**Computed mean nearest-neighbour distance, band gap and lattice parameter c across crystals of space group R-3c**

This entry collects 6 crystals of space group R-3c. For each one, the mean nearest-neighbour distance, band gap and lattice parameter c were calculated with revPBE, and the runs were done in SIESTA 5.4.2.

```json
[
  {"crystal": "Ti2O3", "mean nearest-neighbour distance (Å)": 2.029, "band gap (eV)": 0.000, "c (Å)": 14.0904},
  {"crystal": "In2O3", "mean nearest-neighbour distance (Å)": 2.186, "band gap (eV)": 0.708, "c (Å)": 14.9235},
  {"crystal": "Ga2O3", "mean nearest-neighbour distance (Å)": 1.973, "band gap (eV)": 2.083, "c (Å)": 13.7276},
  {"crystal": "LiNbO3", "mean nearest-neighbour distance (Å)": 2.012, "band gap (eV)": 2.326, "c (Å)": 13.7957},
  {"crystal": "LiTaO3", "mean nearest-neighbour distance (Å)": 2.010, "band gap (eV)": 3.092, "c (Å)": 13.7850},
  {"crystal": "ScF3", "mean nearest-neighbour distance (Å)": 2.046, "band gap (eV)": 5.928, "c (Å)": 14.1774}
]
```

The ranking by mean nearest-neighbour distance and the ranking by lattice parameter c are identical for every crystal in the table. Of all entries, In2O3 has the largest mean nearest-neighbour distance (2.186 Å) and Ga2O3 has the smallest mean nearest-neighbour distance (1.973 Å).